Maximum atomic spin moment, change in volume per atom, substitution energy and gap between filled and empty levels for a set of magnesium-doped crystals

Here are 7 magnesium-doped crystals with their maximum atomic spin moment, change in volume per atom, substitution energy and gap between filled and empty levels. None of these numbers were measured. They come from PBEsol calculations run in the unnamed code.

<table>
<tr><th>crystal</th><th>crystal structure</th><th>defect</th><th>max. spin moment of an atom (μB)</th><th>change in volume (%)</th><th>substitution energy (eV)</th><th>gap between filled and empty levels (eV)</th></tr>
<tr><td>Li6BrClO2</td><td>P4/mmm</td><td>Mg-doped, cell of 30 atoms</td><td>0.045</td><td>4.814</td><td>2.4</td><td>0.116</td></tr>
<tr><td>LiO</td><td>P6_3/mmc</td><td>Mg-doped, cell of 32 atoms</td><td>0.140</td><td>2.548</td><td>0.1</td><td>0.000</td></tr>
<tr><td>TiO2</td><td>I4_1/amd</td><td>Mg-doped, cell of 30 atoms</td><td>0.171</td><td>0.975</td><td>6.3</td><td>0.000</td></tr>
<tr><td>LiCl</td><td>rock salt</td><td>Mg-doped, cell of 54 atoms</td><td>0.289</td><td>2.531</td><td>3.1</td><td>0.244</td></tr>
<tr><td>ZrO2</td><td>P2_1/c</td><td>Mg-doped, cell of 24 atoms</td><td>0.452</td><td>-0.376</td><td>7.6</td><td>0.130</td></tr>
<tr><td>MnNiF6</td><td>R-3</td><td>Mg-doped, cell of 32 atoms</td><td>2.610</td><td>-1.168</td><td>-0.4</td><td>0.000</td></tr>
<tr><td>Fe2TeSO8F2</td><td>C2</td><td>Mg-doped, cell of 28 atoms</td><td>3.695</td><td>0.062</td><td>-2.9</td><td>0.517</td></tr>
</table>

- Sort the crystals by maximum atomic spin moment, and the change in volume per atom mostly falls as you go.
- Not every crystal fits. Mg-doped LiCl has a larger maximum atomic spin moment than Mg-doped TiO2, 0.289 μB against 0.171 μB. Yet its change in volume per atom is larger, 2.531 % against 0.975 %.
- On average, the maximum atomic spin moment is 0.158 μB for the 3 crystals that contain lithium, and 1.732 μB for the others.

The defect energies refer to the pure elements as the source and sink of atoms. The defects themselves are neutral.